### Crystals of three elements, calculated density of states near the Fermi level and Fermi velocity

Below are calculated values of the density of states near the Fermi level and Fermi velocity for 11 crystals of three elements. The method throughout was PBEsol, run in FLEUR. These runs used structures relaxed previously with PBE+D3(BJ).

| crystal | structure | DOS within 0.2 eV of the Fermi level (states/eV per atom) | mean Fermi velocity (×10⁵ m/s) |
|---|---|---|---|
| NbPBr | P3m1 | 0.9 | 2.98 |
| NbSbBr | P3m1 | 0.7 | 3.70 |
| TaPF | P3m1 | 0.6 | 3.76 |
| InAuO2 | P4mm | 0.6 | 2.25 |
| NbBiCl | P3m1 | 0.6 | 4.30 |
| NiTeSe | P3m1 | 0.5 | 5.65 |
| SnTeSe | P3m1 | 0.5 | 6.07 |
| TaSbCl | P3m1 | 0.4 | 5.27 |
| PtTeSe | P3m1 | 0.3 | 5.46 |
| AuBSe2 | P3m1 | 0.3 | 8.36 |
| HfTeSe | P3m1 | 0.2 | 4.32 |

The density of states near the Fermi level is highest for NbPBr (0.9 states/eV per atom) and lowest for HfTeSe (0.2 states/eV per atom). There is a general tendency in the table for a higher density of states near the Fermi level to go with a lower Fermi velocity, although it does not hold for every pair. Compare SnTeSe and HfTeSe. Although SnTeSe has the higher density of states near the Fermi level (0.5 states/eV per atom, with 0.2 states/eV per atom for HfTeSe), its Fermi velocity is higher, at 6.07 ×10⁵ m/s against 4.32 ×10⁵ m/s.